### Calculated densities for crystals of space group R3m

For this comparison I took 14 crystals of space group R3m and calculated their densities with SevenNet-l3i5, using SevenNet. Unlike the other values, the mean atomic mass comes straight from the chemical formula.

```
crystal      mean atomic mass (u)  density (g/cm³)
CsGeCl3                      62.4             2.98
ZrSnS3                       61.2             3.81
BeSiAs2                      46.7             3.98
Al2Ga3As3P2                  55.0             4.07
CaMg2HgS4                    52.2             4.26
Zn5Se2S3                     58.1             4.47
MgGa2O4                      32.5             5.06
MnCdTe2                     105.6             5.14
SiGe2Pb                      95.1             5.81
TiNbCN                       41.7             6.49
SnC                          65.4             6.62
Li2Ta3MnO8                   52.8             7.38
PbTiO3                       60.6             7.75
AlBiO3                       56.8             8.21
```

AlBiO3 has the highest density here (8.21 g/cm³), while CsGeCl3 sits at the other end with 2.98 g/cm³. There is no obvious pattern connecting the density with the mean atomic mass in this set.

Splitting the table in two, I get a mean density of 7.10 g/cm³ for the 4 crystals that contain oxygen and of 4.76 g/cm³ for the rest. For MgGa2O4 and MnCdTe2, the densities of 5.06 g/cm³ and 5.14 g/cm³ are practically the same, while the mean atomic masses of 32.5 u and 105.6 u differ clearly.